# Comparison of crystals of three elements by formation energy and maximum atomic spin moment

Runs with mBEEF in VASP 6.6.1 give the formation energy and maximum atomic spin moment of 8 crystals of three elements shown below.

\begin{tabular}{lrrr}
\hline
crystal & structure & formation energy (eV/atom) & max. spin moment of an atom (μB) \\
\hline
GdGaO3 & cubic perovskite & -2.69 & 6.82 \\
MnNi4Ge3 & Im-3m & -0.25 & 3.87 \\
MgFe3O4 & Pm-3m & -1.61 & 3.68 \\
Mg3FeO4 & Pm-3m & -2.51 & 3.65 \\
SrRuO3 & I4/mcm & -2.04 & 1.41 \\
VIrO4 & Cmmm & -1.70 & 1.15 \\
HfVO4 & P-42\_1m & -3.17 & 1.09 \\
CuSiO3 & R3c & -1.77 & 0.65 \\
\hline
\end{tabular}

Of all entries, MnNi4Ge3 has the highest formation energy, −0.25 eV/atom, and HfVO4 the lowest, −3.17 eV/atom. In this set, formation energies do not follow maximum atomic spin moments in any clear way.